Computed defect formation energy, outward shift of the neighbours and maximum shift of a host atom of point defects in crystals that contain boron

For 16 point defects in crystals that contain boron, the table gives the defect formation energy, outward shift of the neighbours and maximum shift of a host atom. The values come from calculations with MACE-MPA-0, carried out in MACE 0.3.16.

| crystal | crystal structure | defect | defect formation energy (eV) | mean outward shift of neighbours (Å) | max. shift of a host atom (Å) |
|---|---|---|---|---|---|
| NbB2 | P6/mmm | Nb vacancy, cell of 23 atoms | 3.33 | 0.0 | 0.0 |
| B12AsP | R3m | As-on-P antisite, cell of 56 atoms | 0.55 | 0.0 | 0.0 |
| AlBP2 | Pm | P-on-Al antisite (site 3 of 3), cell of 24 atoms | 1.20 | 0.0 | 0.1 |
| BP | wurtzite | B-on-P antisite, cell of 36 atoms | 3.06 | -0.1 | 0.1 |
| Ti2ReB2 | P4/mbm | Re vacancy, cell of 29 atoms | 3.22 | 0.0 | 0.1 |
| BN | wurtzite | B vacancy, +1.5% biaxial strain in the (0001) plane, cell of 35 atoms | 4.51 | 0.1 | 0.1 |
| GaInBP3 | P3m1 | Ga-on-P antisite (next to 3 B), cell of 24 atoms | -0.12 | 0.2 | 0.2 |
| RbMgBO3 | P6_3/mmc | Rb vacancy, cell of 35 atoms | 2.21 | -0.1 | 0.2 |
| B3P2N | Imm2 | B-on-P antisite, cell of 30 atoms | 1.86 | -0.1 | 0.2 |
| AlBN2 | P3m1 | N vacancy (next to 1 B), −1% biaxial strain in the (0001) plane, cell of 35 atoms | 3.90 | 0.1 | 0.2 |
| B4C | R-3m | B vacancy (next to 6 B), cell of 29 atoms | 3.08 | 0.1 | 0.2 |
| GaB4P5 | Cm | P-on-B antisite (site 4 of 4), cell of 30 atoms | 1.64 | 0.2 | 0.2 |
| TaVBe2B2 | P-6m2 | Ta-on-Be antisite, cell of 24 atoms | 6.77 | 0.1 | 0.3 |
| LaLuRh6B4 | P6/mmm | Lu-on-Rh antisite, cell of 36 atoms | 1.91 | 0.2 | 0.3 |
| Zn3BN3 | P4/mmm | N vacancy (6-fold site), cell of 27 atoms | 0.99 | -0.1 | 0.4 |
| MgSi2B2 | Pnnm | Si-on-Mg antisite, cell of 30 atoms | 1.26 | -0.1 | 0.5 |

In these data, the defect formation energy and the outward shift of the neighbours appear unrelated. At 6.77 eV, the defect formation energy of the Ta-on-Be antisite in TaVBe2B2 is the highest in the table. At the other end stands the Ga-on-P antisite in GaInBP3, with -0.12 eV. The defects are taken as neutral. Any atom added or removed is exchanged with its pure element.